None of the values in this table are measured. The maximum gap near the Fermi level, change in volume per atom and distance to the site's neighbours of these 8 iodine-doped crystals come from PBEsol calculations carried out in the unnamed plane-wave code.

\begin{tabular}{lrrrrr}
\hline
crystal & crystal structure & defect & max. gap near the Fermi level (eV) & change in volume (\%) & mean distance to neighbours (Å) \\
\hline
Mg2CdSe3 & Cc & I-doped, cell of 36 atoms & 1.719 & 2.737 & 2.96 \\
HgTe & P3\_221 & I-doped, +2.25\% biaxial strain in the (0001) plane, cell of 24 atoms & 0.265 & 1.610 & 2.97 \\
Zn2TeSe & P3m1 & I-doped, cell of 36 atoms & 0.582 & 1.480 & 2.81 \\
Cd10Se9S & Cm & I-doped, cell of 40 atoms & 0.446 & 2.219 & 2.97 \\
SrGa2Te2Se2 & Cccm & I-doped, cell of 28 atoms & 0.842 & 1.350 & 2.84 \\
Ac2BrClO2 & P4mm & I-doped, cell of 24 atoms & 3.950 & 3.296 & 3.70 \\
Sc2SeO2 & I4/mmm & I-doped, cell of 25 atoms & 1.260 & 1.972 & 3.36 \\
BeSe & zinc blende & I-doped, cell of 54 atoms & 2.454 & 1.009 & 2.49 \\
\hline
\end{tabular}

On the whole, change in volume per atom and distance to the site's neighbours move in the same direction here. Crystals with a larger change in volume per atom mostly show a larger distance to the site's neighbours. The tendency does not hold everywhere. Take I-doped Mg2CdSe3 and I-doped Sc2SeO2: I-doped Mg2CdSe3 has the larger change in volume per atom, 2.737 % against 1.972 %, but its distance to the site's neighbours of 2.96 Å is smaller than the 3.36 Å of I-doped Sc2SeO2.